Computed values: formation energy, mean nearest-neighbour distance and band gap of crystals of space group R3

Here are 9 crystals of space group R3. For each one the table gives the formation energy, mean nearest-neighbour distance and band gap. These are calculated values, from PBEsol runs in GPAW 26.7.0.

| crystal | formation energy (eV/atom) | mean nearest-neighbour distance (Å) | band gap (eV) |
|---|---|---|---|
| Sc3InO6 | -3.1024 | 2.065 | 3.937 |
| La5LuO9 | -3.4495 | 2.336 | 3.869 |
| NaLiTaNbS6 | -1.0363 | 2.405 | 1.180 |
| CaZn5O6 | -1.6874 | 1.984 | 1.140 |
| MgTiBi2S6 | -0.8527 | 2.502 | 0.793 |
| Sn3TeSe3S2 | -0.3351 | 2.660 | 0.328 |
| InBN2 | -0.1660 | 1.629 | 0.000 |
| VCo3Si3Ge | -0.4578 | 2.310 | 0.000 |
| Co3PtSi4 | -0.5962 | 2.350 | 0.000 |

Compare the formation energy with the band gap. In most cases the crystal whose formation energy is higher has the smaller band gap. Sn3TeSe3S2 and Co3PtSi4 break the pattern. With -0.3351 eV/atom against -0.5962 eV/atom, Sn3TeSe3S2 has the higher formation energy. Its band gap of 0.328 eV is larger than the 0.000 eV of Co3PtSi4. Split the table in two. The 3 crystals that contain oxygen have a mean formation energy of -2.7464 eV/atom. The others have a mean of -0.5740 eV/atom. The formation energy ranges from -3.4495 eV/atom for La5LuO9 to -0.1660 eV/atom for InBN2.